### Computed density and volume per atom for crystals of space group I-4m2

Runs in VASP with PBEsol gave the density and volume per atom of the 14 crystals of space group I-4m2 listed in the table. Mean atomic mass was not a result of the runs. It was worked out from each formula.

| crystal | mean atomic mass (u) | density (g/cm³) | volume per atom (Å³) |
|---|---|---|---|
| Al2GaAsN2 | 38 | 4.440 | 14.126 |
| Al6GaSb7 | 77 | 4.397 | 29.239 |
| Cd3SeS2 | 80 | 5.131 | 25.907 |
| AlIn2Sb2N | 86 | 5.597 | 25.422 |
| YFeCoB2 | 45 | 6.401 | 11.690 |
| Al3Ga2In2P7 | 48 | 3.653 | 21.650 |
| Al3Ga4SbAs6 | 67 | 4.669 | 23.653 |
| AlSb2AsP2 | 68 | 4.388 | 25.694 |
| Mg2ZnS3 | 35 | 2.720 | 21.384 |
| HfCoB2 | 65 | 10.529 | 10.214 |
| MgCd2Te3 | 105 | 5.151 | 33.954 |
| ScTaGe2O8 | 42 | 6.177 | 11.182 |
| ZrHf5Si2O16 | 54 | 8.733 | 10.266 |
| KLiZnS2 | 35 | 2.919 | 19.970 |

A higher mean atomic mass tended to go with a larger volume per atom in this table. One case ran the other way: HfCoB2, with the higher mean atomic mass (65 u against 35 u for Mg2ZnS3), had a volume per atom of 10.214 Å³, smaller than the 21.384 Å³ of Mg2ZnS3. For the 4 crystals that contain antimony, the mean volume per atom came to 26.002 Å³. For the remaining crystals it came to 18.034 Å³.